Computed substitution energy and distance to the site's neighbours for a set of bismuth-doped crystals that contain germanium

Using the unnamed code at the PBE level, we calculated the substitution energy and distance to the site's neighbours of 16 bismuth-doped crystals that contain germanium. The results are tabulated below.

```
crystal     crystal structure                      defect  substitution energy (eV)  mean distance to neighbours (Å)
Ge2Sb2Te5                  Cm  Bi-doped, cell of 36 atoms                      -0.2                           3.1634
SiGe4Sn3                   Cm  Bi-doped, cell of 32 atoms                       0.5                           2.8256
Si5Ge3Sn6                  Cm  Bi-doped, cell of 28 atoms                       0.5                           2.9163
Si4GeSn3                   Cm  Bi-doped, cell of 32 atoms                       0.9                           2.8072
SiGe6                    R-3m  Bi-doped, cell of 42 atoms                       1.2                           2.7278
PdPtSiGe               P2_1/m  Bi-doped, cell of 32 atoms                       1.2                           2.8718
SiGe6C                   P3m1  Bi-doped, cell of 32 atoms                       1.4                           2.6610
SiGe2Sn3N8                 Pm  Bi-doped, cell of 42 atoms                       2.5                           2.2024
Cd2GeSnO6                  R3  Bi-doped, cell of 40 atoms                       2.5                           2.1820
GeSnO4                   Cmmm  Bi-doped, cell of 24 atoms                       2.5                           2.1888
Ta2SiGe                  Imm2  Bi-doped, cell of 32 atoms                       2.6                           2.9908
Co4SiGe3                   R3  Bi-doped, cell of 32 atoms                       3.2                           2.7880
Y2Ge2O7                 Fd-3m  Bi-doped, cell of 44 atoms                       3.5                           2.1987
Si3Ge3N8                   Cc  Bi-doped, cell of 28 atoms                       4.6                           2.1586
SiGeO4                 P2_1/c  Bi-doped, cell of 48 atoms                       4.8                           2.1463
Si5GeN8                   I-4  Bi-doped, cell of 56 atoms                       6.3                           2.1860
```

Bi-doped Ge2Sb2Te5 tops the table for distance to the site's neighbours with 3.1634 Å, while Bi-doped SiGeO4 comes last with 2.1463 Å. The substitution energy and the distance to the site's neighbours broadly move in opposite directions: crystals with a higher substitution energy mostly show a smaller distance to the site's neighbours. Compare Bi-doped Ta2SiGe with Bi-doped SiGe6: the former has the higher substitution energy, at 2.6 eV against 1.2 eV, but its distance to the site's neighbours of 2.9908 Å is larger than the 2.7278 Å of Bi-doped SiGe6.

The energies below are for neutral defects, taking the pure elements as the source and sink of the exchanged atoms.